## Net spin moments per atom for a set of crystals that contain oxygen

For 10 crystals that contain oxygen, net spin moments per atom were calculated with VASP at the r2SCAN level, and the results are collected below. All structures come from an earlier relaxation with PBEsol. Mean atomic masses were taken from the formulas, not from the calculations.

| crystal | structure | net moment per atom (μB) | mean atomic mass (u) |
|---|---|---|---|
| Sr2MgOsO6 | Fm-3m | 0.2 | 49 |
| FeHO2 | Cmcm | 1.2 | 22 |
| LiMnPO4 | Pnma | 0.7 | 22 |
| MgCo2O3 | Cmc2_1 | 1.0 | 32 |
| Ti2MnPbO6 | R3 | 0.5 | 45 |
| CdCuSn2O6 | R3 | 0.1 | 51 |
| RbTiSeO | Pmm2 | 0.2 | 57 |
| Sr2NbRuO6 | P4/mbm | 0.1 | 47 |
| Rh3O4 | Fd-3m | 0.0 | 53 |
| KTiSeO | Pmm2 | 0.2 | 45 |

Crystals with a larger net spin moment per atom mostly have a lower mean atomic mass, though not in every case. The trend does not hold for RbTiSeO and Sr2NbRuO6. Although RbTiSeO has the larger net spin moment per atom (0.2 μB against 0.1 μB), its mean atomic mass is higher: 57 u against 47 u. For net spin moment per atom, the range runs from 0.0 μB for Rh3O4 up to 1.2 μB for FeHO2.